Table of gap between filled and empty levels and distance to the site's neighbours for selenium-doped crystals

Unnamed-code calculations with r2SCAN gave the gap between filled and empty levels and distance to the site's neighbours of the 9 selenium-doped crystals in the table.

```
crystal    crystal structure                      defect  gap between filled and empty levels (eV)  mean distance to neighbours (Å)
BeO                 P4_2/mnm  Se-doped, cell of 32 atoms                                       5.8                             2.03
SiO2                  P3_221  Se-doped, cell of 27 atoms                                       4.7                             2.24
Bi2SiO5               Cmc2_1  Se-doped, cell of 32 atoms                                       2.8                             2.19
ZnS                   P6_3mc  Se-doped, cell of 48 atoms                                       2.6                             2.42
CdTe             zinc blende  Se-doped, cell of 32 atoms                                       1.1                             2.69
GaN                 wurtzite  Se-doped, cell of 36 atoms                                       0.7                             2.20
Y3BiO3                  C2/m  Se-doped, cell of 28 atoms                                       0.5                             2.76
Ga4SbAsP2                R3m  Se-doped, cell of 32 atoms                                       0.0                             2.57
Ga2SbAs                P-4m2  Se-doped, cell of 32 atoms                                       0.0                             2.59
```

Sorting by gap between filled and empty levels roughly reverses the order by distance to the site's neighbours, with smaller distances to the site's neighbours mostly among crystals of larger gap between filled and empty levels. The tendency fails for Se-doped ZnS compared with Se-doped GaN. Its gap between filled and empty levels is larger (2.6 eV against 0.7 eV), but its distance to the site's neighbours is larger (2.42 Å against 2.20 Å). Compared with Se-doped Ga4SbAsP2, Se-doped CdTe too combines a larger gap between filled and empty levels (1.1 eV against 0.0 eV) with a larger distance to the site's neighbours (2.69 Å against 2.57 Å). The distance to the site's neighbours ranges from 2.03 Å for Se-doped BeO to 2.76 Å for Se-doped Y3BiO3.